**Results for crystals of space group C2/m: formation energy, density and mean nearest-neighbour distance**

This table gives calculated values, not measured ones: the formation energy, density and mean nearest-neighbour distance of 14 crystals of space group C2/m, obtained with r2SCAN in GPAW 26.7.0.

| crystal | formation energy (eV/atom) | density (g/cm³) | mean nearest-neighbour distance (Å) |
|---|---|---|---|
| TaAsP | -0.64 | 9.3 | 2.543 |
| ZrVC2 | -0.66 | 6.3 | 2.177 |
| Y2Sc3InN6 | -1.70 | 5.6 | 2.294 |
| Li2ScSbS4 | -1.40 | 3.3 | 2.637 |
| Al3Cu3Ag2 | -0.05 | 7.1 | 2.555 |
| Ti4Pb2O9F2 | -2.95 | 6.2 | 1.986 |
| HfTiPt2S8 | -0.98 | 5.9 | 2.426 |
| IrTe2 | -0.37 | 10.3 | 2.632 |
| TiMo | 0.09 | 7.4 | 2.603 |
| MgHf4Pt | -0.35 | 12.7 | 2.924 |
| Hf3N4 | -1.87 | 10.7 | 2.150 |
| Ge4Te3Se | -0.03 | 6.2 | 2.898 |
| AlGaSe3 | -0.78 | 4.9 | 2.436 |
| LaAl2Cu3O6 | -2.18 | 5.4 | 1.909 |

Ti4Pb2O9F2 marks the lower end of the formation energy values with -2.95 eV/atom, and TiMo the upper end with 0.09 eV/atom. The table shows a tendency for the mean nearest-neighbour distance to increase along with the formation energy. TaAsP departs from this tendency: its formation energy is higher than that of Li2ScSbS4 (-0.64 eV/atom against -1.40 eV/atom), yet its mean nearest-neighbour distance is smaller (2.543 Å against 2.637 Å).